## Crystals of two elements, with density of states near the Fermi level, degree of spin polarisation near the Fermi level and net spin moment per atom

Calculated density of states near the Fermi level, degree of spin polarisation near the Fermi level and net spin moment per atom are tabulated for 6 crystals of two elements. Calculations were done with OFR2 in VASP. The geometries used here come from an earlier relaxation with PBEsol. Mean atomic masses are taken from the formulas, not from the calculations.

| crystal | DOS within 0.2 eV of the Fermi level (states/eV per atom) | degree of spin polarisation (%) | mean atomic mass (u) | net moment per atom (μB) |
|---|---|---|---|---|
| CoCu5 (C2/m) | 0.50 | 36.4 | 62.78 | 0.258 |
| CoCu (Amm2) | 0.86 | 63.3 | 61.24 | 0.821 |
| CoCu8 (I4/mmm) | 0.40 | 24.2 | 63.03 | 0.175 |
| Mn3Si (Pm-3n) | 1.28 | 44.8 | 48.22 | 0.560 |
| CoNi5 (C2/m) | 1.16 | 73.3 | 58.73 | 0.825 |
| CoNi8 (I4/mmm) | 1.26 | 74.4 | 58.72 | 0.773 |

A tendency is seen: as the degree of spin polarisation near the Fermi level rises, the net spin moment per atom mostly rises with it. Compare CoNi8 (degree of spin polarisation near the Fermi level 74.4 %, net spin moment per atom 0.773 μB) with CoCu (degree of spin polarisation near the Fermi level 63.3 %, net spin moment per atom 0.821 μB). CoNi8 has the higher degree of spin polarisation near the Fermi level, yet the smaller net spin moment per atom. The net spin moment per atom ranges from 0.175 μB for CoCu8 to 0.825 μB for CoNi5. A mean net spin moment per atom of 0.418 μB is found for the 3 crystals that contain copper, against 0.719 μB for the rest.